Calculated minimum direct gap, density and formation energy of crystals that contain zinc

The table below lists the minimum direct gap, density and formation energy of 12 crystals that contain zinc, all calculated with PBEsol in VASP.

```
crystal            minimum direct gap (eV)  density (g/cm³)  formation energy (eV/atom)
HfZnN2 (I4_1/amd)                      1.7             10.1                     -1.0707
TaNbZnO6 (P4_2nm)                      2.5              7.0                     -2.5417
Zn2CdHgTe4 (P3m1)                      0.3              6.4                     -0.3044
Sr2ZnTeO6 (C2/m)                       1.7              6.1                     -2.1218
BaSrZnO3 (Imm2)                        1.0              5.8                     -2.2132
Zn3Cd3Te5S (Cm)                        0.6              5.7                     -0.4064
Zn5Te4S (R3m)                          0.5              5.5                     -0.4378
ZnSe (P6_3mc)                          1.3              5.3                     -0.6639
Zn5Te2SeS2 (R3m)                       0.3              5.2                     -0.5589
Cs2ZnSeSO6 (R-3m)                      3.7              4.8                     -1.4920
K2ZnF4 (I4/mmm)                        5.6              3.4                     -2.6235
Mg7ZnS8 (Cmmm)                         2.0              3.0                     -1.3662
```

The minimum direct gap and the formation energy broadly move in opposite directions: the crystals with a larger minimum direct gap are, for the most part, those with a lower formation energy. Compare Mg7ZnS8 with BaSrZnO3. The minimum direct gap of Mg7ZnS8 is larger (2.0 eV against 1.0 eV), while its formation energy is higher (-1.3662 eV/atom against -2.2132 eV/atom). Splitting the table, the mean minimum direct gap is 0.7 eV for the 5 crystals that contain tellurium and 2.5 eV for the remaining ones.